# Table of density and mean nearest-neighbour distance for crystals of space group Pnma that contain sulfur

For 8 crystals of space group Pnma that contain sulfur, the table gives the density and mean nearest-neighbour distance as calculated with SevenNet-0+D3(BJ) in SevenNet.

| crystal | density (g/cm³) | mean nearest-neighbour distance (Å) |
|---|---|---|
| CS2 | 1.47 | 1.5543 |
| BiSI | 6.82 | 2.8272 |
| SbSBr | 5.05 | 2.6584 |
| SbSI | 5.37 | 2.7212 |
| Sb2S3 | 4.96 | 2.5845 |
| SbSCl | 4.36 | 2.6212 |
| BiSCl | 6.07 | 2.7362 |
| Bi2S3 | 7.16 | 2.7136 |

BiSI shows the largest mean nearest-neighbour distance in the table, at 2.8272 Å, while CS2 has the smallest, at 1.5543 Å. Most crystals that have a higher density also show a larger mean nearest-neighbour distance. The tendency does not hold for Bi2S3 and BiSCl. With 7.16 g/cm³ against 6.07 g/cm³, Bi2S3 has the higher density, yet its mean nearest-neighbour distance (2.7136 Å) is smaller than that of BiSCl (2.7362 Å). The series SbSCl 2.6212 Å, SbSBr 2.6584 Å, SbSI 2.7212 Å replaces one element by the next one down its group, and the mean nearest-neighbour distance grows each time.